## Films that contain tantalum, calculated minimum direct gap, ionisation energy and electron affinity

The table below lists the minimum direct gap, ionisation energy and electron affinity of 8 films that contain tantalum, calculated with LDA in GPAW. We did not relax the structures again. They had been relaxed earlier with PBEsol.

```
crystal         crystal structure                    film  minimum direct gap (eV)  ionisation energy (eV)  electron affinity (eV)
Ti3Ta2O10(001)                  –  7 Å, Ta at the surface                     0.29                   4.020                   3.842
Li4TaAlO6(010)               Amm2                  15.5 Å                     3.41                   5.374                   2.289
TaAgO3(11-20)                R-3c                   5.5 Å                     2.35                   5.920                   3.838
BaTa2O6(100)                 Pbam                   6.1 Å                     3.38                   5.976                   3.209
Ta2O5(110)                   Cmmm                  11.1 Å                     2.78                   6.828                   4.498
ScTaO4(001)                  P2/c                  10.2 Å                     3.23                   7.043                   3.817
TaAlO4(001)                  C2/m                  12.3 Å                     3.73                   7.244                   3.640
MgTaNbO6(101)             P-42_1m                   8.4 Å                     2.84                   8.032                   5.231
```

Crystals with a larger electron affinity mostly had a smaller minimum direct gap, though not in every case. Comparing MgTaNbO6(101) with Ti3Ta2O10(001) gave an exception. MgTaNbO6(101) had a larger electron affinity, 5.231 eV against 3.842 eV, and still a minimum direct gap that was larger, 2.84 eV against 0.29 eV.

Ti3Ta2O10(001) and TaAgO3(11-20) were close in electron affinity, at 3.842 eV and 3.838 eV, yet far apart in minimum direct gap, at 0.29 eV and 2.35 eV. The minimum direct gap ranged from 0.29 eV for Ti3Ta2O10(001) to 3.73 eV for TaAlO4(001).